The table below lists the mean nearest-neighbour distance, effective electron mass and band gap of 11 crystals of space group Fdd2, calculated with PBEsol in VASP 6.6.1.

| crystal | mean nearest-neighbour distance (Å) | electron mass (mₑ) | band gap (eV) |
|---|---|---|---|
| V2Te2O9 | 1.7860 | 8.60 | 2.09 |
| BaTeF6 | 2.1210 | 3.42 | 5.07 |
| As2O3 | 1.7990 | 1.16 | 3.49 |
| LiAgH4N2 | 1.2693 | 0.75 | 2.71 |
| Ta2Te2Se9 | 2.5085 | 0.74 | 0.35 |
| P2S5 | 1.9985 | 0.63 | 1.46 |
| P2O5 | 1.5120 | 0.55 | 5.39 |
| P2Se5 | 2.1684 | 0.50 | 0.46 |
| As2O5 | 1.6833 | 0.45 | 2.15 |
| SnSe2 | 2.5521 | 0.16 | 0.99 |
| In2O3 | 2.1197 | 0.14 | 0.56 |

The mean nearest-neighbour distance ranges from 1.2693 Å for LiAgH4N2 to 2.5521 Å for SnSe2. Crystals with a larger band gap tend to have a smaller mean nearest-neighbour distance, although the relation is not strict. The trend does not hold for all pairs. The band gap of BaTeF6 is larger than that of V2Te2O9 (5.07 eV against 2.09 eV), but its mean nearest-neighbour distance is larger (2.1210 Å against 1.7860 Å). Another case of this kind concerns As2O3 and As2O5. The band gap of As2O3, at 3.49 eV, is larger than the 2.15 eV found for As2O5. Nevertheless, its mean nearest-neighbour distance is larger, with 1.7990 Å compared with 1.6833 Å. The series P2O5 1.5120 Å, P2S5 1.9985 Å, P2Se5 2.1684 Å replaces one element by successive members further down the same group. The mean nearest-neighbour distance increases with every step. It is usual for PBEsol to give band gaps below those found by measurement.